Crystals that contain antimony: mean nearest-neighbour distance and minimum optical phonon frequency

For 12 crystals that contain antimony, we calculated the mean nearest-neighbour distance and minimum optical phonon frequency. The calculations used GFN1-xTB and were carried out in tblite. The calculations did not produce the mean atomic mass. It follows from the formula of each crystal.

| crystal | mean nearest-neighbour distance (Å) | min. optical phonon at Γ (cm⁻¹) | mean atomic mass (u) |
|---|---|---|---|
| Ga5SbAs2P4 (Cm) | 2.435 | 40 | 62 |
| In10SbAsP8 (Pm) | 2.590 | −30 | 80 |
| In4SbAs2P (Cm) | 2.623 | −32 | 95 |
| Al3SbAsP3 (Pmm2) | 2.408 | −77 | 46 |
| B4SbAs2P (R3m) | 2.031 | 82 | 43 |
| Ga4SbAs5 (I-4) | 2.518 | 39 | 78 |
| Ga6SbAsP4 (Cm) | 2.455 | 32 | 62 |
| Ga4SbAs2P (Pm) | 2.490 | 30 | 73 |
| Ga5SbAs3P (Cm) | 2.488 | 38 | 73 |
| In4SbAsP2 (Amm2) | 2.616 | −29 | 90 |
| Al3Ga2SbAs4 (I-4m2) | 2.448 | −27 | 64 |
| Al4SbAs2P (Amm2) | 2.396 | −47 | 51 |

At the top of the minimum optical phonon frequency scale sits B4SbAs2P, with 82 cm⁻¹. At the bottom sits Al3SbAsP3, with −77 cm⁻¹. The minimum optical phonon frequency and the mean nearest-neighbour distance do not follow each other in any obvious way. Split the table in two. The 3 crystals that contain aluminium average −50 cm⁻¹ in minimum optical phonon frequency, and the remaining ones average 19 cm⁻¹. Some frequencies in the table carry a minus sign. This is the usual way to write an imaginary frequency, and it shows that the structure is not stable as given.